PBE calculations in the unnamed plane-wave code gave the volume per atom and density listed here for 18 crystals that contain bromine. No calculation is needed for the mean atomic mass: the formula gives it.

```
crystal,volume per atom (Å³),density (g/cm³),mean atomic mass (u)
B3Br (R-3),16.4,2.8,28
B2Br (P6_222),16.5,3.4,34
BeSi2Br (P6/mmm),17.6,3.4,36
Ta3Br2 (R-3m),22.2,10.5,141
Ta5Br3 (P4/mmm),23.8,10.0,143
PdBr3 (Cu3Au type),24.9,5.8,87
ZnBr3 (Cu3Au type),25.8,4.9,76
Sn3Br (Cu3Au type),28.6,6.3,109
CaBr (WC type),29.3,3.4,60
TaAg2Br6 (Fm-3m),30.4,5.3,97
K2HBr (P-6m2),31.1,2.1,40
W2Br2F (P6/mmm),31.5,5.8,109
BaBr3 (P4/mmm),31.7,4.9,94
HgBr3 (P6_3/mmc),33.8,5.4,110
Bi2Br3 (R-3c),34.1,6.4,132
Si2Br3 (P6/mmm),35.2,2.8,59
RbBr2 (P4/mmm),40.1,3.4,82
RbBr (Immm),43.0,3.2,83
```

Here volume per atom and mean atomic mass vary without a clear connection. Similar in volume per atom, at 31.1 Å³ and 31.7 Å³, K2HBr and BaBr3 differ clearly in mean atomic mass, at 40 u and 94 u.